### Computed density, band gap and lattice parameter a, crystals of space group Pmma

This table gives calculated density, band gap and lattice parameter a of 8 crystals of space group Pmma. The calculations were done with vdW-DF-cx in SIESTA.

```
crystal   density (g/cm³)  band gap (eV)  a (Å)
Cu3AuSn4              8.9           0.00   5.24
Ni3AuSn4              9.5           0.00   5.24
TaSbO5                6.4           0.00   3.92
TiSiO4                1.9           3.37   5.49
Ag3AuSn4              8.9           0.00   5.58
SiGe                  3.8           0.25   3.96
HfSiO4                3.2           4.63   5.60
ZnCdSnO4              6.5           0.32   6.19
```

The mean band gap is 2.75 eV among the 3 crystals that contain silicon and 0.06 eV among the others. For most crystals, the larger the band gap, the lower the density. HfSiO4 and TiSiO4 go against this. HfSiO4 has the larger band gap (4.63 eV against 3.37 eV), yet its density, 3.2 g/cm³, is higher than that of TiSiO4, 1.9 g/cm³.